Collected here are 16 crystals of space group R-3m together with their densities of states near the Fermi level, as calculated in VASP 6.6.1 with LAK. The geometries were taken from an earlier relaxation with PBEsol, a method different from the one used here. The mean atomic mass listed here follows from the formula and is not an outcome of the calculations.

```
crystal	DOS within 0.2 eV of the Fermi level (states/eV per atom)	mean atomic mass (u)
Li6LaSc	1.09	28.2
TiNiSi4	0.30	36.5
FeCoSi4	0.55	37.9
TiMo3N4	0.51	49.0
Zr5C2O3	0.39	52.8
MnFe3	0.63	55.6
Fe3Co	0.30	56.6
CoIrSi4	0.29	60.6
NiCu	0.78	61.1
TaNbC2	0.31	74.5
HfTaNb2N4	0.36	75.2
SrHfP2	0.08	82.0
ZrHf4N5	0.29	87.5
AlGaPt	0.36	97.3
WMo4	0.70	113.5
WMo	0.65	139.9
```

Sorting the crystals by density of states near the Fermi level leaves their mean atomic mass without any recognisable pattern. Among these crystals, SrHfP2 has the lowest density of states near the Fermi level, 0.08 states/eV per atom, and Li6LaSc the highest, 1.09 states/eV per atom.